This brief collects calculated values of distance to the site's neighbours and gap between filled and empty levels for 7 nickel-doped crystals. All calculations were done with PBEsol in the unnamed plane-wave code.

<table>
<tr><th>crystal</th><th>crystal structure</th><th>defect</th><th>mean distance to neighbours (Å)</th><th>gap between filled and empty levels (eV)</th></tr>
<tr><td>La3Au3Bi4</td><td>I-43d</td><td>Ni-doped, cell of 40 atoms</td><td>2.8929</td><td>0.0</td></tr>
<tr><td>CdSiP2</td><td>I-42d</td><td>Ni-doped, cell of 40 atoms</td><td>2.2332</td><td>0.1</td></tr>
<tr><td>Ge</td><td>P4_32_12</td><td>Ni-doped, cell of 48 atoms</td><td>2.3295</td><td>0.0</td></tr>
<tr><td>SrHfTiPbO6</td><td>I-4</td><td>Ni-doped, cell of 40 atoms</td><td>1.8985</td><td>0.5</td></tr>
<tr><td>SiN2</td><td>Pa-3</td><td>Ni-doped, cell of 48 atoms</td><td>1.9220</td><td>1.7</td></tr>
<tr><td>GeO2</td><td>Pbcn</td><td>Ni-doped, cell of 24 atoms</td><td>1.8797</td><td>0.8</td></tr>
<tr><td>MgSe</td><td>zinc blende</td><td>Ni-doped, cell of 54 atoms</td><td>2.3924</td><td>0.0</td></tr>
</table>

As a rule, the distance to the site's neighbours is smaller where the gap between filled and empty levels is larger, though the trend is not strict. The trend does not hold for Ni-doped SiN2 and Ni-doped SrHfTiPbO6. Although Ni-doped SiN2 has a larger gap between filled and empty levels (1.7 eV versus 0.5 eV), its distance to the site's neighbours is larger, at 1.9220 Å compared with 1.8985 Å.